Net spin moment per atom and degree of spin polarisation near the Fermi level of crystals that contain vanadium

Calculated values of net spin moment per atom and degree of spin polarisation near the Fermi level for 14 crystals that contain vanadium follow. Method: PBE, program: VASP. The calculations used structures previously relaxed with PBEsol.

| crystal | structure | net moment per atom (μB) | degree of spin polarisation (%) |
|---|---|---|---|
| VMn2FeO6 | P4/mmm | 1.245 | 58 |
| VMnSbAs | P3m1 | 0.916 | 10 |
| VNiP | half-Heusler | 0.594 | 58 |
| KVS2 | R3m | 0.500 | 100 |
| VSi3 | Pm-3n | 0.317 | 60 |
| Sr2VFeO6 | P4/mmm | 0.290 | 33 |
| VTl2CS | P-6m2 | 0.176 | 69 |
| VMnB | Fmmm | 0.154 | 0 |
| VPt3 | I4/mmm | 0.146 | 30 |
| VIn2CS | P-6m2 | 0.122 | 42 |
| KNaVF6 | F-43m | 0.111 | 100 |
| Hf2VO6 | P-3m1 | 0.111 | 100 |
| Ba2VGeS6 | P-3m1 | 0.100 | 99 |
| Hf2Nb2VN5 | I4/mmm | 0.066 | 11 |

Sorting by degree of spin polarisation near the Fermi level gives no recognizable pattern in net spin moment per atom. Of all entries, VMn2FeO6 reaches the largest net spin moment per atom (1.245 μB), while Hf2Nb2VN5 has the smallest (0.066 μB). Averaged over the 3 crystals that contain manganese, the net spin moment per atom is 0.772 μB. The remaining entries average 0.230 μB.